### Computed maximum shift of a host atom, maximum gap near the Fermi level and defect formation energy of point defects in crystals that contain oxygen

The table lists maximum shift of a host atom, maximum gap near the Fermi level and defect formation energy for 14 point defects in crystals that contain oxygen. We compute every value with PBE, running the unnamed code.

| crystal | crystal structure | defect | max. shift of a host atom (Å) | max. gap near the Fermi level (eV) | defect formation energy (eV) |
|---|---|---|---|---|---|
| FeBiSO2 | P4mm | F interstitial, cell of 31 atoms | 1.224 | 0.6 | -1.003 |
| Mg2Zn5O7 | R3m | Li interstitial, cell of 43 atoms | 0.184 | 0.7 | -0.434 |
| GaInCu2O4 | P-6m2 | Cu-on-In antisite, cell of 48 atoms | 0.108 | 0.3 | 2.294 |
| Al2O3 | C2/m | O interstitial, cell of 61 atoms | 0.329 | 3.8 | 2.392 |
| ScInSi2O7 | C2 | Si interstitial, cell of 34 atoms | 0.656 | 1.9 | 3.153 |
| MgTi2GeO6 | R3 | Mg vacancy, cell of 39 atoms | 0.446 | 1.3 | 3.282 |
| Ga3InCd2O8 | R-3m | Cd-on-Ga antisite, cell of 28 atoms | 0.214 | 0.9 | 3.678 |
| MgCoO2 | Pmn2_1 | Co-on-Mg antisite, cell of 32 atoms | 0.037 | 0.3 | 3.967 |
| CaCrO4 | I4_1/amd | O vacancy, cell of 35 atoms | 0.323 | 1.1 | 4.064 |
| Ba2ZrSnO6 | Fm-3m | O vacancy, cell of 39 atoms | 0.385 | 2.4 | 4.404 |
| Si2GeO6 | C2 | O vacancy (site 3 of 3), cell of 53 atoms | 0.553 | 4.2 | 5.101 |
| Y2O3 | C2/m | O vacancy (site 3 of 5), cell of 29 atoms | 0.082 | 2.7 | 6.329 |
| BaBe3O4 | P-62c | Be vacancy (3-fold site), cell of 63 atoms | 0.219 | 4.0 | 7.735 |
| RbBe2BO3F2 | R32 | Be vacancy, cell of 35 atoms | 0.370 | 5.5 | 10.034 |

Among these crystals, 3 contain magnesium. Their maximum gap near the Fermi level averages 0.8 eV, compared with 2.5 eV for the others. When the maximum gap near the Fermi level goes up, the defect formation energy mostly goes up with it. One exception shows up with the O interstitial in Al2O3 and the O vacancy in CaCrO4: the O interstitial in Al2O3 has the larger maximum gap near the Fermi level (3.8 eV against 1.1 eV), and still its defect formation energy is lower, 2.392 eV against 4.064 eV.